Density, formation energy and volume per atom of crystals that contain niobium

The table below lists the density, formation energy and volume per atom of 20 crystals that contain niobium, calculated with PBEsol in VASP 6.6.1. The mean atomic mass in the table is not a result of the calculations. It follows directly from the formula.

| crystal | structure | mean atomic mass (u) | density (g/cm³) | formation energy (eV/atom) | volume per atom (Å³) |
|---|---|---|---|---|---|
| ScNbF8 | Amm2 | 29.0 | 4.038 | -3.372 | 11.919 |
| ScNbO4 | Pc | 33.6 | 5.189 | -3.189 | 10.766 |
| Sr3ScNbO7 | I4mm | 42.7 | 5.057 | -3.127 | 14.031 |
| TiNb3O8 | P2/m | 37.9 | 5.556 | -2.778 | 11.323 |
| NbAlO4 | P2_1/c | 30.6 | 5.421 | -2.721 | 9.387 |
| NbO2 | I4_1/a | 41.6 | 6.011 | -2.680 | 11.502 |
| Rb2TaNbO6 | P4/mmm | 54.1 | 6.876 | -2.625 | 13.059 |
| ZrNb2Pb3O9 | Cmmm | 69.5 | 8.544 | -2.239 | 13.509 |
| Ca2NbPbO6 | P4/mmm | 47.6 | 5.555 | -2.213 | 14.236 |
| NbVIr2O8 | Pm | 54.7 | 8.467 | -1.738 | 10.725 |
| Y2Nb2SeSN4 | P-6m2 | 53.1 | 5.918 | -1.454 | 14.890 |
| TaNb4VN6 | P-62m | 57.3 | 9.239 | -1.355 | 10.298 |
| NbVN2 | P321 | 43.0 | 6.979 | -1.256 | 10.224 |
| TiNb2MoN4 | P2/m | 48.2 | 7.895 | -1.208 | 10.139 |
| Nb2VCN2 | Amm2 | 46.1 | 7.586 | -0.967 | 10.098 |
| Ta2Nb2WMoC3N3 | Cm | 75.5 | 12.035 | -0.757 | 10.412 |
| NbMnB4 | Pmmm | 31.8 | 6.319 | -0.507 | 8.369 |
| Ta2Nb2WC5 | R-3m | 79.2 | 12.133 | -0.489 | 10.834 |
| TiTaNbAl9 | Cm | 47.0 | 5.005 | -0.390 | 15.609 |
| Nb2NiRuSi2 | R-3m | 67.0 | 6.926 | -0.153 | 16.053 |

Looking down the columns, the crystals with the higher density usually also have the higher mean atomic mass. This does not hold for NbMnB4 and TiTaNbAl9. Although NbMnB4 has a higher density, 6.319 g/cm³ against 5.005 g/cm³, its mean atomic mass of 31.8 u is lower than the 47.0 u of TiTaNbAl9. The volume per atom explains why TiTaNbAl9 comes out less dense than NbMnB4 despite its heavier atoms. Each atom in TiTaNbAl9 has 15.609 Å³, while in NbMnB4 it has 8.369 Å³. NbVN2 and Y2Nb2SeSN4 go against the tendency as well: NbVN2 has the higher density (6.979 g/cm³ against 5.918 g/cm³), yet its mean atomic mass of 43.0 u is lower than the 53.1 u of Y2Nb2SeSN4. Y2Nb2SeSN4 is the less dense of the two even though its atoms are heavier, because they take up more room: a volume per atom of 14.890 Å³ against 10.224 Å³ for NbVN2. Ta2Nb2WC5 has the highest density in the table, 12.133 g/cm³, and ScNbF8 the lowest, 4.038 g/cm³. If you separate the 3 crystals that contain carbon from the others, the mean density comes to 10.585 g/cm³ for them and 6.411 g/cm³ for the rest.